Below, 11 crystals that contain copper are compared by their density of states near the Fermi level and net spin moment per atom, each calculated with r2SCAN as implemented in VASP. We used crystal structures relaxed earlier with PBE.

| crystal | structure | DOS within 0.2 eV of the Fermi level (states/eV per atom) | net moment per atom (μB) |
|---|---|---|---|
| Zn2CuO3 | P3m1 | 0.514 | 0.2 |
| AlInCoCu | P4mm | 0.277 | 0.2 |
| MgCuO2 | P3m1 | 0.432 | 0.2 |
| CoCu2SiTe4 | I-42m | 0.212 | 0.4 |
| MnCu2SnS4 | I-42m | 0.030 | 0.6 |
| SmCuBiO4 | I4mm | 0.699 | 0.7 |
| CoCuPd | P3m1 | 0.787 | 0.7 |
| CuRh2 | I4/mcm | 0.897 | 0.8 |
| Co3Cu2 | P3m1 | 0.625 | 1.1 |
| Co2CuRu | Cm | 0.773 | 1.1 |
| Co3Cu | P-6m2 | 0.892 | 1.3 |

Among these crystals, CuRh2 has the highest density of states near the Fermi level at 0.897 states/eV per atom, while MnCu2SnS4 has the lowest at 0.030 states/eV per atom. Broadly, crystals with a larger net spin moment per atom also tend to have a higher density of states near the Fermi level. Not every crystal follows this pattern. Compare MnCu2SnS4 and Zn2CuO3, whose net spin moment per atom values are 0.6 μB and 0.2 μB, respectively. Although the net spin moment per atom of MnCu2SnS4 is larger, its density of states near the Fermi level (0.030 states/eV per atom) is lower than that of Zn2CuO3 (0.514 states/eV per atom).